Table of density, volume per atom, elastic constant C12 and Young's modulus for crystals of space group Fm-3m

The following table gathers 18 crystals of space group Fm-3m, together with their density, volume per atom, elastic constant C12 and Young's modulus as calculated at the SevenNet-0 level in SevenNet 0.13.0. Calculations of this kind do not show whether all of these crystals can actually be made, and some of them exist only on paper.

```
crystal,density (g/cm³),volume per atom (Å³),C12 (GPa),Young's modulus (GPa)
CoPt7,19.36,15.27,218.49,138
HfNbIr6,19.29,15.33,254.05,169
HfTiIr6,18.94,15.12,245.29,172
NiW3,16.85,15.03,281.76,123
Sr2InPO6,5.84,11.86,101.09,228
BaSrZr2O6,5.53,15.10,83.29,221
Ca2TaAlO6,5.50,11.59,112.19,244
Li3Bi,5.07,18.82,27.34,22
Ca2TiRuO6,4.52,11.95,114.59,179
Cs2ScInF6,4.27,20.99,20.76,31
Cs2LiLaI6,4.20,46.37,9.38,14
Na2NbVO6,4.03,11.78,93.56,211
CaV2O6,3.72,11.80,98.53,233
Li3Sb,3.38,17.52,35.14,40
RbLi2BiI6,3.34,53.19,11.94,16
Na2LiAlF6,2.85,11.28,36.90,77
TiSnH6,2.83,12.67,24.91,34
Li3Y,1.92,23.67,18.75,24
```

The elastic constant C12 ranges from 9.38 GPa for Cs2LiLaI6 up to 281.76 GPa for NiW3. On the whole, the density rises along with the elastic constant C12: where the elastic constant C12 is higher, the density is usually higher too. Not every pair follows the trend. Compare CaV2O6 and Li3Bi: the elastic constant C12 is 98.53 GPa for CaV2O6 and 27.34 GPa for Li3Bi, while the density is 3.72 g/cm³ and 5.07 g/cm³, so here the density is lower for the crystal whose elastic constant C12 is higher. A mean elastic constant C12 of 23.24 GPa is found for the 6 crystals that contain lithium, against 137.38 GPa for all the others.